**Minimum direct gap, electron affinity and ionisation energy of sheets that contain platinum**

Each of the 7 sheets that contain platinum in the table was calculated with LDA in GPAW, and the columns give the minimum direct gap, electron affinity and ionisation energy that came out. Before these calculations, the structures had already been relaxed with rev-vdW-DF2.

| crystal | form | minimum direct gap (eV) | electron affinity (eV) | ionisation energy (eV) |
|---|---|---|---|---|
| PtSn3Se8 | single layer | 0.87 | 5.157 | 5.99 |
| PtSeS | single layer | 1.63 | 4.678 | 6.08 |
| PtS2 | 2 layers | 1.20 | 5.066 | 5.83 |
| PtSnS4 | 2 layers | 1.14 | 5.316 | 6.19 |
| PtSe2 | 2 layers | 0.82 | 4.899 | 5.16 |
| PtSnSe2S2 | 2 layers | 0.90 | 5.039 | 5.65 |
| PtSnP2Se6 | 2 layers | 0.79 | 4.839 | 5.60 |

Crystals with a larger minimum direct gap tend to have a higher ionisation energy as well, though this is not a strict rule. Compare PtSeS with PtSnS4. Although PtSeS has a larger minimum direct gap (1.63 eV versus 1.14 eV), its ionisation energy is lower (6.08 eV versus 6.19 eV). Of the crystals in the table, 4 contain sulfur. Their mean minimum direct gap is 1.22 eV, while the others have a mean of 0.83 eV. In the minimum direct gap column the two ends are PtSeS and PtSnP2Se6: PtSeS has the largest minimum direct gap with 1.63 eV, and PtSnP2Se6 the smallest minimum direct gap with 0.79 eV.